**Table of formation energy, volume per atom and band gap: crystals of space group P6_3/mmc that contain oxygen**

GPAW calculations with LDA gave the formation energy, volume per atom and band gap of the 14 crystals of space group P6_3/mmc that contain oxygen set out in the table. The column of mean atomic mass comes from the chemical formula, not from the calculations.

| crystal | formation energy (eV/atom) | volume per atom (Å³) | mean atomic mass (u) | band gap (eV) |
|---|---|---|---|---|
| ScInO3 | −2.8372 | 12.3 | 41.55 | 2.6 |
| ScGaO3 | −3.0267 | 10.9 | 32.54 | 2.8 |
| AlInO3 | −2.6165 | 10.6 | 37.96 | 2.5 |
| YScO3 | −3.9247 | 12.8 | 36.37 | 3.2 |
| YNiO3 | −2.4330 | 11.4 | 39.12 | 0.0 |
| GaBiO3 | −1.6993 | 13.2 | 65.34 | 1.2 |
| NiO2 | −0.9676 | 10.3 | 30.23 | 0.9 |
| LuGaO3 | −3.0190 | 11.7 | 58.54 | 2.3 |
| BaCO3 | −2.4728 | 13.0 | 39.47 | 3.6 |
| GaInO3 | −2.0315 | 11.4 | 46.51 | 1.6 |
| LiNbO2 | −2.7717 | 9.1 | 32.96 | 1.7 |
| KNbO2 | −2.5321 | 11.9 | 41.00 | 1.2 |
| MgO | −2.9782 | 10.7 | 20.15 | 3.5 |
| YMnO3 | −2.8748 | 11.8 | 38.37 | 0.0 |

For volume per atom, the extremes are GaBiO3 at 13.2 Å³ and LiNbO2 at 9.1 Å³, the former being the largest and the latter the smallest in the set. On the whole, crystals with a higher mean atomic mass also have a larger volume per atom. The tendency is not without exceptions. GaInO3 goes against this: its mean atomic mass is higher than that of YScO3 (46.51 u against 36.37 u), yet its volume per atom is smaller (11.4 Å³ against 12.8 Å³).